This update covers 14 crystals that contain arsenic, with the effective electron mass, volume per atom, band gap and effective hole mass of each calculated with PBEsol in VASP.

```
crystal        structure  electron mass (mₑ)  volume per atom (Å³)  band gap (eV)  hole mass (mₑ)
Rb2SnAs2            Ibam                0.16                 35.92            0.7             1.0
CsRbAgAsCl6        F-43m                0.33                 26.92            1.0             0.4
Al2In3As5          I-4m2                0.03                 25.97            0.3             0.1
AlGaIn2As3P           Cm                0.04                 24.67            0.5             0.1
AlGaIn4As2P4        C222                0.06                 24.42            0.6             0.1
MgGeAsP       I2_12_12_1                0.16                 23.22            1.2             0.2
CaMg2As2           P-3m1                0.36                 22.95            1.1             0.2
Al3InAs2P2         P-4m2                0.35                 22.81            1.2             0.3
Al5B2Sb2As5          R3m                0.39                 21.53            0.7             0.3
Be2GeSnAs4           I-4                0.29                 20.80            0.6             0.2
OsAsP           P2_12_12                1.07                 15.76            0.5             1.1
B5As4P               R3m                0.30                 13.21            1.0             0.2
SiAs2O7           P6_3/m                0.54                 13.00            3.1             2.9
As3N5               Imm2                0.23                 11.36            1.0             1.4
```

Where the effective electron mass is larger, the effective hole mass is usually larger too. CaMg2As2 and Rb2SnAs2 go against this. The effective electron mass of CaMg2As2 is larger (0.36 mₑ versus 0.16 mₑ), but its effective hole mass, 0.2 mₑ, is smaller than the 1.0 mₑ of Rb2SnAs2. The mean effective electron mass is 0.12 mₑ among the 4 crystals that contain indium and 0.38 mₑ among those that don't.